The values in the table come from r2SCAN+rVV10 calculations in the unnamed plane-wave code and give the Young's modulus, mean nearest-neighbour distance, bulk modulus and minimum direct gap of 16 crystals of three elements.

```
crystal	structure	Young's modulus (GPa)	mean nearest-neighbour distance (Å)	bulk modulus (GPa)	minimum direct gap (eV)
ZrZnF6	Fm-3m	90.4	2.008	92.7	6.8
MgBe3O4	I-42m	270.4	1.692	195.0	6.7
MgSiO3	R3c	391.4	1.801	248.1	6.6
CaBe3O4	I-42m	170.9	1.732	160.3	5.7
Mg3ZnO4	P4/mmm	294.4	2.096	176.3	4.4
WPbO4	I4_1/a	74.8	1.921	80.7	3.7
Ca2SnO4	Pbam	185.0	2.149	136.1	3.5
Lu2Hf2O7	Fd-3m	264.6	2.106	191.4	3.1
Al3As2P	P3m1	117.8	2.409	82.0	2.8
SnPbO3	Cmcm	134.6	2.157	105.7	2.6
Al3As2P	Imm2	117.9	2.398	82.2	1.9
Al4As3P	Amm2	116.5	2.413	80.9	1.7
GaInS2	P6_3mc	49.2	2.429	33.2	1.5
W2MoO9	Cmmm	295.5	1.896	189.4	1.3
Zn2TeSe	P3m1	68.7	2.494	58.3	1.0
In2AsP	P3m1	79.3	2.573	65.0	0.5
```

Crystals with a larger minimum direct gap tend to have a smaller mean nearest-neighbour distance, though the relation is not strict. An exception is Ca2SnO4: its minimum direct gap of 3.5 eV is larger than that of W2MoO9 (1.3 eV), while its mean nearest-neighbour distance of 2.149 Å is larger than that of W2MoO9 (1.896 Å).

The minimum direct gap ranges from 0.5 eV for In2AsP to 6.8 eV for ZrZnF6. The 3 crystals that contain magnesium have a mean minimum direct gap of 5.9 eV, the others a mean of 2.8 eV.